# Calculated surface energy and mean nearest-neighbour distance for films that contain titanium

For 13 films that contain titanium we calculated the surface energy and mean nearest-neighbour distance with PET-OMat-S in UPET, and the table collects the results.

```
crystal          crystal structure    film  surface energy (J/m²)  mean nearest-neighbour distance (Å)
TiGa3(100)                  I4/mmm   7.6 Å                    1.3                                 2.69
TiW2(001)                     C2/m   9.0 Å                    2.6                                 2.65
Ti2AlCu(110)                  Pmmm   6.9 Å                    1.6                                 2.63
TiAl3NiPt(010)                Amm2   7.8 Å                    1.6                                 2.60
TiGe2(100)                    Fddd   3.7 Å                    1.3                                 2.55
TiAs(11-20)              NiAs type   5.4 Å                    1.4                                 2.51
HfTiSi2(010)                P2_1/m   5.6 Å                    1.8                                 2.50
TiTaSi4(010)                  Amm2   5.3 Å                    1.9                                 2.50
Ti2NiIrGe2(100)             Pmn2_1   5.8 Å                    1.9                                 2.48
TiVFe2(110)                 P4/mmm   4.1 Å                    2.3                                 2.32
ZrTi2N3(100)                  C2/m   6.5 Å                    0.9                                 2.11
TiZnO3(11-20)                  R3c  10.3 Å                    1.0                                 1.88
TiSiC2(11-20)               P6_3mc   4.8 Å                    1.8                                 1.87
```

The surface energy is highest for TiW2(001) (2.6 J/m²) and lowest for ZrTi2N3(100) (0.9 J/m²). In this table there is no clear connection between the surface energy and the mean nearest-neighbour distance.